r2SCAN+D3(BJ)-ATM calculations performed in the unnamed plane-wave code provide the maximum shift of a host atom, maximum atomic spin moment, outward shift of the neighbours and defect formation energy of the 10 point defects in crystals that contain gallium collected here.

| crystal | crystal structure | defect | max. shift of a host atom (Å) | max. spin moment of an atom (μB) | mean outward shift of neighbours (Å) | defect formation energy (eV) |
|---|---|---|---|---|---|---|
| Al3Ga2InN6 | Pm | Al vacancy (site 2 of 3), cell of 23 atoms | 0.288 | 0.59 | 0.2 | 8.993 |
| ScGa2N3 | P6_3mc | Ga vacancy (site 1 of 2), cell of 47 atoms | 0.228 | 0.63 | 0.2 | 7.449 |
| GaCuO2 | R-3m | Ga vacancy, cell of 27 atoms | 0.195 | 0.34 | 0.2 | 6.403 |
| ScGaIn2O6 | R3 | Sc vacancy, cell of 39 atoms | 0.352 | 0.59 | 0.2 | 14.349 |
| ScGaCu2O4 | P-3m1 | Ga vacancy, cell of 31 atoms | 0.223 | 0.23 | 0.2 | 7.046 |
| Ga4CdO7 | C2/c | Ga vacancy (site 2 of 2), cell of 23 atoms | 0.536 | 0.79 | 0.2 | 10.133 |
| Al2Ga2SnO8 | C2/m | Ga vacancy, cell of 38 atoms | 0.306 | 0.81 | 0.2 | 10.607 |
| MgGa2GeN4 | I-4 | Mg vacancy, cell of 39 atoms | 0.091 | 0.31 | 0.1 | 6.937 |
| Ga3InCu4O8 | P2/m | Cu vacancy (site 1 of 2), cell of 31 atoms | 0.087 | 0.15 | 0.1 | 1.256 |
| AlGaB4N6 | Cm | N vacancy (site 6 of 6), cell of 35 atoms | 0.403 | 0.09 | 0.0 | 5.391 |

The maximum atomic spin moment ranges from 0.09 μB for the N vacancy in AlGaB4N6 to 0.81 μB for the Ga vacancy in Al2Ga2SnO8. Maximum atomic spin moment and defect formation energy are positively correlated in this set: crystals whose maximum atomic spin moment is larger mostly have a higher defect formation energy.

The Ga vacancy in GaCuO2 and the Ga vacancy in ScGaCu2O4 run counter to this tendency. With 0.34 μB, the Ga vacancy in GaCuO2 has a larger maximum atomic spin moment than the Ga vacancy in ScGaCu2O4 with 0.23 μB, but a lower defect formation energy: 6.403 eV compared with 7.046 eV. The comparison of the Ga vacancy in Ga4CdO7 with the Sc vacancy in ScGaIn2O6 also departs from the trend. Although the maximum atomic spin moment of the Ga vacancy in Ga4CdO7 is larger (0.79 μB compared with 0.59 μB), its defect formation energy of 10.133 eV is lower than the 14.349 eV found for the Sc vacancy in ScGaIn2O6. The 3 crystals that contain copper have a mean maximum atomic spin moment of 0.24 μB, compared with 0.54 μB for the others.

Defect energies are for neutral defects, with atoms exchanged with the pure elements.